## Minimum optical phonon frequency and Poisson's ratio of crystals of space group Cmcm that contain oxygen

The following table collects calculated values of the minimum optical phonon frequency and Poisson's ratio for 11 crystals of space group Cmcm that contain oxygen. Each value was obtained with SevenNet-0, as implemented in SevenNet.

| crystal | min. optical phonon at Γ (cm⁻¹) | Poisson's ratio |
|---|---|---|
| MgHf2O5 | 62 | 0.3157 |
| MgWO4 | 80 | 0.2216 |
| NbCrO4 | 111 | 0.3326 |
| TaCrO4 | 89 | 0.3269 |
| MgMoO4 | 101 | 0.2365 |
| Ti2AlO5 | 118 | 0.3493 |
| MgGe2O5 | 113 | 0.3131 |
| Sc2SnO5 | 98 | 0.3319 |
| CaRuO3 | 94 | 0.3312 |
| MgZr2O5 | 79 | 0.3236 |
| BaSO4 | 28 | 0.3421 |

In this table, the minimum optical phonon frequency and the Poisson's ratio show no clear relation. The Poisson's ratio ranges from 0.2216 for MgWO4 to 0.3493 for Ti2AlO5. A mean Poisson's ratio of 0.2821 is found for the 5 crystals that contain magnesium. The rest of the table gives a mean of 0.3357. The minimum optical phonon frequency hardly separates MgWO4 (80 cm⁻¹) from MgZr2O5 (79 cm⁻¹). The Poisson's ratio does, with 0.2216 against 0.3236.